Formation energy, mean nearest-neighbour distance and density across crystals that contain zinc

Below are formation energy, mean nearest-neighbour distance and density of 12 crystals that contain zinc. All values come from PBE calculations in GPAW.

```
crystal             formation energy (eV/atom)  mean nearest-neighbour distance (Å)  density (g/cm³)
Cs2Zn3N2O (P6/mmm)                        0.05                                2.478             3.45
ZnCdBi4S8 (I-4)                          -0.41                                2.548             5.62
ZnHg2Te3 (I-4m2)                         -0.28                                2.781             6.90
ZnAu (CsCl type)                         -0.22                                2.762            13.43
Zn2SnO4 (spinel)                         -1.40                                2.034             6.23
Zn6Te5S (Cm)                             -0.49                                2.564             5.32
Mg3ZnF8 (C2/m)                           -3.21                                2.022             3.47
MgZn2Te3 (I-4m2)                         -0.59                                2.703             4.80
CdZnS2 (Ima2)                            -0.72                                2.410             4.38
MgZn4O8 (F-43m)                          -0.74                                2.014             4.46
V4ZnC3 (P6_3/mmc)                        -0.46                                2.124             5.99
Zr4ZnGeC2 (P-6m2)                        -0.73                                2.464             6.50
```

ZnHg2Te3 has the largest mean nearest-neighbour distance in the table, 2.781 Å. The smallest mean nearest-neighbour distance, 2.014 Å, belongs to MgZn4O8. In most cases, the mean nearest-neighbour distance increases as the formation energy does.

An exception: the formation energy of Cs2Zn3N2O is higher than that of MgZn2Te3 (0.05 eV/atom against -0.59 eV/atom), whereas its mean nearest-neighbour distance is smaller (2.478 Å against 2.703 Å). With almost equal formation energy, -0.74 eV/atom for MgZn4O8 and -0.73 eV/atom for Zr4ZnGeC2, the two differ clearly in mean nearest-neighbour distance: 2.014 Å against 2.464 Å.